The volume per atom and density of 12 crystals that contain lanthanum were determined by PBE calculations in VASP and are presented below. The mean atomic mass requires no calculation and is obtained from the chemical formula.

```
crystal   structure  volume per atom (Å³)  density (g/cm³)  mean atomic mass (u)
KBaLaWO6      F-43m                 16.20             6.10                  59.5
LaMoC2        P-4m2                 17.51             6.14                  64.7
LaPd3P        I-43m                 18.90             8.60                  97.8
La2O3         Pm-3m                 19.14             5.65                  65.2
LaHfO        P4/mmm                 19.74             9.35                 111.1
La2LuN3      P4/mmm                 20.83             6.57                  82.5
La3ScAs4      Pm-3m                 27.84             5.68                  95.2
La3Hf2C4     P6/mmm                 28.63             5.30                  91.3
La3Si2F      P4/mmm                 29.08             4.68                  82.0
KLaC           Cmmm                 31.08             3.38                  63.3
La3O2          R-3m                 37.03             4.02                  89.7
CsLa4         Im-3m                 43.03             5.31                 137.7
```

The volume per atom ranges from 16.20 Å³ for KBaLaWO6 to 43.03 Å³ for CsLa4. With some exceptions, the crystals with a larger volume per atom show a lower density. This tendency is not without exceptions. Although LaHfO has the larger volume per atom (19.74 Å³ against 16.20 Å³ for KBaLaWO6), its density of 9.35 g/cm³ is higher than that of KBaLaWO6, 6.10 g/cm³. Although LaHfO has the larger volume per atom, it is the denser of the two because its atoms are heavier on average, with a mean atomic mass of 111.1 u compared with 59.5 u for KBaLaWO6. With volume per atom values of 18.90 Å³ and 19.14 Å³, LaPd3P and La2O3 are nearly matched, yet their density is 8.60 g/cm³ and 5.65 g/cm³, respectively.